This section treats 7 crystals of three elements. The table gives their maximum zone-centre phonon frequency without LO shift and volume per atom, each computed with PBE in VASP.

| crystal | structure | max. phonon at Γ, no LO shift (cm⁻¹) | volume per atom (Å³) |
|---|---|---|---|
| MnSnO4 | Cmmm | 731.2 | 11.065 |
| TiPdSi2 | Pmc2_1 | 411.2 | 14.912 |
| MgCd2S3 | P3m1 | 345.2 | 25.054 |
| In4AsP3 | P-4m2 | 310.2 | 27.197 |
| Ga2SbAs | P3m1 | 237.5 | 26.899 |
| LiInSn | half-Heusler | 205.8 | 26.189 |
| K4I3Cl | Pm-3m | 114.2 | 43.505 |

As a rule, though not without exception, the crystals with the larger volume per atom show the lower maximum zone-centre phonon frequency without LO shift. Compare In4AsP3 with LiInSn. The volume per atom of In4AsP3 is larger (27.197 Å³ against 26.189 Å³), while its maximum zone-centre phonon frequency without LO shift is higher (310.2 cm⁻¹ against 205.8 cm⁻¹).